Computed maximum gap near the Fermi level and maximum atomic spin moment of point defects in crystals that contain nitrogen

Below are 6 point defects in crystals that contain nitrogen with their maximum gap near the Fermi level and maximum atomic spin moment. All values are calculated: revPBE, run in GPAW 26.7.0. All structures had been relaxed with PBE first.

| crystal | crystal structure | defect | max. gap near the Fermi level (eV) | max. spin moment of an atom (μB) |
|---|---|---|---|---|
| Al4GaInN6 | P3m1 | Hg-doped, cell of 36 atoms | 1.383 | 0.076 |
| MgSiN2 | Pna2_1 | 25% B | 3.774 | 0.095 |
| ScAlN2 | P3m1 | S-doped, cell of 36 atoms | 2.518 | 0.144 |
| AlN | wurtzite | H interstitial, cell of 37 atoms | 1.704 | 0.188 |
| Li4ZnH3N3 | Imm2 | 8.33% C | 1.604 | 0.213 |
| Si3N4 | P31c | C-doped, cell of 28 atoms | 3.511 | 0.232 |

The maximum gap near the Fermi level and the maximum atomic spin moment show no clear connection here. The maximum gap near the Fermi level is largest for MgSiN2 with 25% B, with 3.774 eV, and smallest for Hg-doped Al4GaInN6, with 1.383 eV.